### Calculated density of states near the Fermi level and net spin moment per atom for crystals of space group P3m1 that contain sulfur

For 12 crystals of space group P3m1 that contain sulfur I computed the density of states near the Fermi level and net spin moment per atom using LDA as implemented in GPAW. The values are collected below. The geometries come from an earlier relaxation with rev-vdW-DF2. The mean atomic mass is not a result of the calculations. It follows directly from the formula.

| crystal | mean atomic mass (u) | DOS within 0.2 eV of the Fermi level (states/eV per atom) | net moment per atom (μB) |
|---|---|---|---|
| VSn2SeS5 | 58.63 | 0.251 | 0.11 |
| ZrTiVS6 | 42.49 | 0.289 | 0.11 |
| VSbS3 | 53.78 | 0.352 | 0.40 |
| ZrVMoS6 | 47.83 | 0.400 | 0.10 |
| VSnSe2S2 | 65.29 | 0.411 | 0.17 |
| VPtSe2S2 | 78.01 | 0.414 | 0.19 |
| ZrNbVS6 | 47.49 | 0.479 | 0.11 |
| VSnSe3S | 73.10 | 0.530 | 0.18 |
| ReMoSeS3 | 76.22 | 0.615 | 0.00 |
| PdReSe2S2 | 85.78 | 0.669 | 0.13 |
| ReGeSe2S2 | 80.15 | 0.693 | 0.10 |
| Re2SeS3 | 91.26 | 0.814 | 0.00 |

- Where the mean atomic mass is higher, the density of states near the Fermi level tends to be higher too, with some exceptions.
- An exception I find is VSn2SeS5, whose mean atomic mass (58.63 u) is higher than that of ZrNbVS6 (47.49 u) while its density of states near the Fermi level (0.251 states/eV per atom) is lower than that of ZrNbVS6 (0.479 states/eV per atom).
- Another case that does not fit is VPtSe2S2 compared with VSnSe3S. The mean atomic mass of VPtSe2S2 is higher (78.01 u for VPtSe2S2, 73.10 u for VSnSe3S), while its density of states near the Fermi level is lower (0.414 states/eV per atom for VPtSe2S2, 0.530 states/eV per atom for VSnSe3S).
- Of all entries, Re2SeS3 comes out with the highest density of states near the Fermi level (0.814 states/eV per atom), while VSn2SeS5 has the lowest (0.251 states/eV per atom).

I cannot tell from these calculations whether every one of these crystals can be made. Some are known only on paper.